This table holds calculated formation energy, mean nearest-neighbour distance and density for 9 crystals of space group R3m. The method was MACE-MPA-0+D3(BJ), run in MACE. Mean atomic mass depends only on the formula. It is not a result of the calculations.

```
crystal	formation energy (eV/atom)	mean nearest-neighbour distance (Å)	density (g/cm³)	mean atomic mass (u)
Na2TaNbO6	-2.72	2.058	5.463	42
Al2PN	-0.79	2.053	2.770	25
Mg5Zn3Se8	-1.00	2.674	5.091	59
GaInO2	-1.32	2.039	5.599	54
ZnBeSe2	-0.69	2.281	4.860	58
In2TeSe	-0.37	2.754	5.598	109
Mg5Zn3S8	-1.23	2.542	3.600	36
Mg5Zn3O8	-2.41	2.113	4.831	28
Zn2Pb3SeS4	-0.54	2.675	7.014	96
```

In mean nearest-neighbour distance, In2TeSe leads the table with 2.754 Å. GaInO2 comes last with 2.039 Å. The mean nearest-neighbour distance tends to follow the mean atomic mass. It is mostly larger where the mean atomic mass is higher. Check GaInO2 and Mg5Zn3O8 for yourself. GaInO2 has the higher mean atomic mass (54 u, against 28 u for Mg5Zn3O8), yet its mean nearest-neighbour distance (2.039 Å) is smaller than that of Mg5Zn3O8 (2.113 Å).